Using PBEsol in the unnamed plane-wave code, we computed the mean nearest-neighbour distance, density and formation energy of 11 crystals of space group Imm2 that contain carbon. The table summarizes what came out.

```
crystal	mean nearest-neighbour distance (Å)	density (g/cm³)	formation energy (eV/atom)
SiGe4Sn4C	2.4026	5.61	0.309
Ta2CN	2.2267	14.73	-0.827
SnPb2C3	2.2116	9.01	1.218
Hf2Ti2NbC3N2	2.1945	9.35	-1.264
Si5GeSn2C2	2.1881	4.32	0.477
TiTaNbC3	2.1822	9.31	-0.794
ZrV2CN2	2.0524	6.55	-1.084
K4HfCO6	1.9414	3.52	-2.046
TaSi4C5	1.9012	5.33	-0.046
NbSi4C5	1.8995	4.00	-0.036
VSi4C5	1.8922	3.50	-0.064
```

The density spans a range from 3.50 g/cm³ for VSi4C5 up to 14.73 g/cm³ for Ta2CN. The table shows a positive tendency between mean nearest-neighbour distance and density. A larger mean nearest-neighbour distance mostly comes with a higher density. SiGe4Sn4C and Hf2Ti2NbC3N2 go against this tendency. The mean nearest-neighbour distance of SiGe4Sn4C (2.4026 Å) is larger than that of Hf2Ti2NbC3N2 (2.1945 Å), yet its density (5.61 g/cm³) is lower than the density of Hf2Ti2NbC3N2 (9.35 g/cm³).